### Table of surface energy, band gap, ionisation energy and electron affinity for films that contain gallium

This exercise uses 18 films that contain gallium. Their surface energy, band gap, ionisation energy and electron affinity come from calculations with PBEsol in VASP.

```
crystal,crystal structure,film,surface energy (J/m²),band gap (eV),ionisation energy (eV),electron affinity (eV)
AlGaSe3(010),Cm,5.7 Å,0.21,0.904,5.36,4.5
GaInTe5(100),I-4,7.9 Å,0.24,1.178,5.31,4.1
GaInSeS(100),Pmn2_1,7.7 Å,0.44,1.140,5.74,4.6
GaIn4SbAs4(11-20),R3m,4.3 Å,0.45,1.374,5.05,3.7
GaInO3(100),C2/m,12.7 Å,0.50,1.802,6.74,4.9
LiGaS2(100),Pna2_1,6.5 Å,0.51,2.473,5.99,3.5
Al2GaInSb4(11-20),R3m,8.8 Å,0.53,0.664,4.74,4.1
AlGa3In2As6(10-10),P31m,18.4 Å,0.53,0.680,4.87,4.2
GaSb(110),zinc blende,10.8 Å,0.58,0.416,4.50,4.1
AlGaIn3As5(010),Cm,6.3 Å,0.65,0.332,5.04,4.7
GaP(11-20),wurtzite,7.7 Å,0.77,1.665,5.54,3.9
GaCuO2(100),Pna2_1,8.0 Å,0.77,0.393,5.26,4.9
Ga3In2P5(11-20),R3m,5.9 Å,0.78,0.433,5.33,4.9
AlGa4As5(100),I-4,9.0 Å,0.99,0.797,4.88,4.1
Ga4InAs5(100),I-4,4.6 Å,1.00,0.487,4.74,4.3
Al2GaInO6(10-10),P-3m1,5.5 Å,1.01,1.712,6.34,4.6
Al5GaN6(10-10),P31m,9.4 Å,2.41,2.818,5.89,3.1
Sc5GaN6(010),C2/m,14.1 Å,2.77,0.429,3.47,3.0
```

Of all the crystals, Sc5GaN6(010) has the highest surface energy. It is 2.77 J/m². At the other end stands AlGaSe3(010), with 0.21 J/m². In this table, knowing the surface energy does not tell us much about the ionisation energy. The surface energy of Ga4InAs5(100) is 1.00 J/m², close to the 1.01 J/m² of Al2GaInO6(10-10). The ionisation energy, however, is 4.74 eV for Ga4InAs5(100) and 6.34 eV for Al2GaInO6(10-10).